**Volume per atom and maximum zone-centre phonon frequency without LO shift across crystals that contain phosphorus**

The table lists the volume per atom and maximum zone-centre phonon frequency without LO shift of 10 crystals that contain phosphorus, all calculated with PET-OMat-S in UPET.

| crystal | structure | volume per atom (Å³) | max. phonon at Γ, no LO shift (cm⁻¹) |
|---|---|---|---|
| Al2Ga2PN3 | Cm | 13.3 | 607.0 |
| AlGa3InP5 | R3m | 21.9 | 441.5 |
| Mg5Co9P7 | P-6 | 12.6 | 429.0 |
| TaCr2WP4 | Amm2 | 13.8 | 416.4 |
| CaFe2P2 | I4/mmm | 14.4 | 413.2 |
| K4ZnP2 | R-3m | 35.0 | 399.5 |
| NiAgPI | R3m | 21.1 | 348.8 |
| Ga7Sb6P | R3m | 28.7 | 324.7 |
| GaIn4Sb3P2 | R3m | 31.0 | 320.5 |
| HgPSe2 | R-3m | 22.2 | 266.2 |

The table shows a tendency for the maximum zone-centre phonon frequency without LO shift to decrease as the volume per atom increases. K4ZnP2 and HgPSe2 run against this trend: K4ZnP2 has the larger volume per atom (35.0 Å³ against 22.2 Å³), yet its maximum zone-centre phonon frequency without LO shift is higher, 399.5 cm⁻¹ against 266.2 cm⁻¹. The volume per atom hardly separates AlGa3InP5 from HgPSe2, at 21.9 Å³ and 22.2 Å³, while the maximum zone-centre phonon frequency without LO shift does, at 441.5 cm⁻¹ and 266.2 cm⁻¹.